In this example, 15 crystals that contain niobium are compared. Their Poisson's ratio and elastic constant C12 were calculated with PET-OMat-S, using UPET.

| crystal | Poisson's ratio | C12 (GPa) |
|---|---|---|
| TiNb2CN2 (I4/mmm) | 0.262 | 240 |
| ZrTi2NbN4 (P4/mmm) | 0.273 | 222 |
| Nb5CN4 (I4/m) | 0.318 | 217 |
| Ta3NbMo4 (P4/mmm) | 0.378 | 208 |
| ZrNb3N4 (R-3m) | 0.347 | 189 |
| Hf2Nb2RuN5 (R3m) | 0.311 | 186 |
| Ta4Nb3C7 (R3m) | 0.263 | 176 |
| TaNbMo3 (R3m) | 0.337 | 166 |
| Zr2Nb2CrC5 (R-3m) | 0.227 | 139 |
| NbCrMo2C2 (P3m1) | 0.293 | 131 |
| BaNbO3 (cubic perovskite) | 0.277 | 90 |
| NbSi2C3 (I-4m2) | 0.351 | 64 |
| NbMnAs2 (P-3m1) | 0.216 | 56 |
| Na2TaNbS6 (R3) | 0.327 | 37 |
| Nb2Se8I (I422) | 0.330 | 11 |

If the Poisson's ratio and the elastic constant C12 of the crystals are compared, no clear pattern is found. ZrTi2NbN4 and BaNbO3 have nearly the same Poisson's ratio, 0.273 and 0.277, but clearly different values of elastic constant C12: 222 GPa for ZrTi2NbN4 and 90 GPa for BaNbO3. The lowest elastic constant C12 in this set, 11 GPa, belongs to Nb2Se8I, and the highest elastic constant C12, 240 GPa, belongs to TiNb2CN2.